### Density of states near the Fermi level and volume per atom of crystals that contain germanium from calculation

The table lists 9 crystals that contain germanium with their density of states near the Fermi level and volume per atom, calculated with PBE in SIESTA. The mean atomic mass is not a result of the calculations. It follows from the formula. Not all of these crystals have been made, and calculations like these cannot show whether they can be.

```
crystal     structure  mean atomic mass (u)  DOS within 0.2 eV of the Fermi level (states/eV per atom)  volume per atom (Å³)
Ge5C3            Pmm2                 49.90                                                       0.09                  14.9
TiNiSiGe           Pm                 51.82                                                       0.63                  14.6
CoNiSiGe       Pmc2_1                 54.59                                                       0.37                  12.8
MoSiGe         P4/nmm                 65.55                                                       0.15                  14.6
CoNi3Ge4           Pm                 65.69                                                       0.37                  13.7
CoAgGe2        Pmn2_1                 78.02                                                       0.56                  17.1
Zn2NiAuGe2        R3m                 88.61                                                       0.37                  17.4
Hf3GeSnC3         R3m                 95.36                                                       0.24                  18.3
GeSnPb6         P-42m                179.32                                                       0.28                  40.8
```

GeSnPb6 has the largest volume per atom in the table, 40.8 Å³, and CoNiSiGe the smallest, 12.8 Å³. The mean atomic mass and the volume per atom tend to rise together: a higher mean atomic mass usually means a larger volume per atom. For CoNi3Ge4 and Ge5C3, the mean atomic mass is 65.69 u and 49.90 u, and the volume per atom is 13.7 Å³ and 14.9 Å³. Here the crystal with the higher mean atomic mass has the smaller volume per atom, against the tendency.